# Table: volume per atom, refractive index and band gap for crystals that contain barium

In this table you will find 6 crystals that contain barium. I computed their volume per atom, refractive index and band gap with PBEsol, running VASP. The column with the mean atomic mass needs no calculation, since the formula already fixes it.

| crystal | structure | volume per atom (Å³) | long-wavelength refractive index | mean atomic mass (u) | band gap (eV) |
|---|---|---|---|---|---|
| Ba2NbBiO6 | I4/m | 15.46 | 2.5 | 67.25 | 2.19 |
| BaSrZrHfO6 | F-43m | 14.24 | 2.2 | 59.07 | 3.37 |
| Ba2LaTaO6 | Pmm2 | 17.70 | 2.1 | 69.05 | 2.94 |
| Ba3SrCl8 | Pm-3m | 30.46 | 1.7 | 65.27 | 5.03 |
| BaLiTeF | P4/nmm | 23.80 | 2.2 | 72.72 | 2.55 |
| Ba2HN | P-3m1 | 21.84 | 2.8 | 72.42 | 1.41 |

If we sort the table by band gap, Ba2HN comes at one end with 1.41 eV and Ba3SrCl8 at the other with 5.03 eV. As a rough rule, the larger the band gap, the lower the refractive index, with some exceptions. Not every pair fits. For BaSrZrHfO6 and Ba2LaTaO6 the band gap is 3.37 eV and 2.94 eV, the refractive index 2.2 and 2.1, so BaSrZrHfO6 has the higher refractive index in spite of its larger band gap.